Effective hole mass, effective electron mass and density across crystals that contain nitrogen

For 10 crystals that contain nitrogen, the effective hole mass, effective electron mass and density were computed at the r2SCAN level with VASP 6.6.1. The table gives the results.

| crystal | structure | hole mass (mₑ) | electron mass (mₑ) | density (g/cm³) |
|---|---|---|---|---|
| Sc2Al2In3N7 | R3m | 0.61 | 0.584 | 6.28 |
| SiGe5N8 | R-3m | 0.77 | 0.390 | 6.14 |
| Zn4SiGeSn2N8 | P1 | 0.52 | 0.178 | 6.10 |
| YScAlInN4 | Pmm2 | 0.61 | 0.691 | 5.73 |
| Y6ScBN8 | P2/m | 0.43 | 0.238 | 5.44 |
| ScAl3Ga4N8 | Pm | 0.76 | 0.259 | 4.70 |
| MgGeN2 | I-42d | 0.59 | 0.247 | 4.42 |
| Sc2InBN4 | P3m1 | 0.63 | 0.293 | 4.37 |
| Al2GaP2N | P3m1 | 0.32 | 0.217 | 3.21 |
| Mg3ZnC4N8 | C2 | 2.05 | 0.736 | 2.28 |

Sc2Al2In3N7 reaches the highest density in the table (6.28 g/cm³), while Mg3ZnC4N8 has the lowest (2.28 g/cm³). The density and the effective hole mass show no clear relation in this table.